This table holds calculated values for 9 crystals that contain indium. It gives their formation energy and density of states near the Fermi level. PBEsol in VASP was used.

| crystal | structure | formation energy (eV/atom) | DOS within 0.2 eV of the Fermi level (states/eV per atom) |
|---|---|---|---|
| CrInF5 | Immm | -2.254 | 0.16 |
| BaIn2AgIr | I4mm | -0.217 | 0.58 |
| Nb6InSi | Pm-3 | -0.197 | 1.28 |
| In2CuTe4 | I-4 | -0.184 | 0.51 |
| In2Au3Pd2Sb3 | P2/m | -0.126 | 0.41 |
| InCu3 | P6_3/mmc | -0.011 | 0.31 |
| InCu2 | C2/m | 0.051 | 0.25 |
| CrIn2FeCu4 | R-3m | 0.189 | 0.55 |
| InFeCuMo | P4mm | 0.362 | 0.80 |

- The formation energy is highest for InFeCuMo (0.362 eV/atom) and lowest for CrInF5 (-2.254 eV/atom).
- In this table, the formation energy does not follow the density of states near the Fermi level in any clear way.
- Mean formation energy of the 5 crystals that contain copper: 0.081 eV/atom. Mean formation energy of the others: -0.699 eV/atom.